For 13 crystals that contain nitrogen, the density, volume per atom and effective electron mass were calculated with PBE using VASP 6.6.1, and the results are collected below.

```
crystal,density (g/cm³),volume per atom (Å³),electron mass (mₑ)
YGaInN3 (Imm2),6.9,12.642,0.084
YScIn2N4 (P1),6.6,13.132,0.124
Y3GaIn2N6 (P4mm),6.6,13.572,0.102
Y2InN3 (Immm),6.5,14.228,0.379
MgGe2PbN4 (Cm),6.3,14.368,0.577
AlGaInN3 (Cm),5.5,12.700,0.152
YAlIn2N4 (Cm),5.5,15.092,0.137
Al2GaIn2N5 (Cm),5.5,12.813,0.153
MgSi2Ge2Sn3N8 (P1),5.4,13.258,0.688
Y4Sc2InBN8 (Pm),5.0,14.171,0.405
AlInBN3 (Cm),4.9,10.926,0.273
Sc3Al2GaN6 (R3),3.7,12.789,0.285
ScAl3N4 (P-43m),3.3,11.609,0.710
```

Of all the crystals listed, YGaInN3 comes out with the highest density (6.9 g/cm³), while ScAl3N4 has the lowest (3.3 g/cm³). Crystals with a higher density mostly have a smaller effective electron mass. MgGe2PbN4 and AlInBN3 go against this: MgGe2PbN4 has a density of 6.3 g/cm³ and AlInBN3 one of 4.9 g/cm³, but the effective electron mass is 0.577 mₑ for MgGe2PbN4 and 0.273 mₑ for AlInBN3, so that of MgGe2PbN4 is larger.